### Calculated values of mean nearest-neighbour distance and band gap for films with (11-20) faces

Listed below are the mean nearest-neighbour distance and band gap of 7 films with (11-20) faces, as calculated with LDA in SIESTA.

```
crystal,crystal structure,film,mean nearest-neighbour distance (Å),band gap (eV)
CdHgSeS(11-20),P3m1,4.2 Å,2.48,2.1
Ti(11-20),hcp,7.2 Å,2.69,0.0
Zn2SeS(11-20),P3m1,3.9 Å,2.28,3.3
NiPd(11-20),R-3m,5.3 Å,2.43,0.0
MgCdTe2(11-20),P3m1,9.1 Å,2.75,2.2
GaInSb2(11-20),P3m1,11.1 Å,2.67,0.8
AlP(11-20),NiAs type,7.2 Å,2.45,0.0
```

Values of the mean nearest-neighbour distance range from 2.28 Å for Zn2SeS(11-20) to 2.75 Å for MgCdTe2(11-20). For the crystals considered here, mean nearest-neighbour distance and band gap vary largely independently of each other.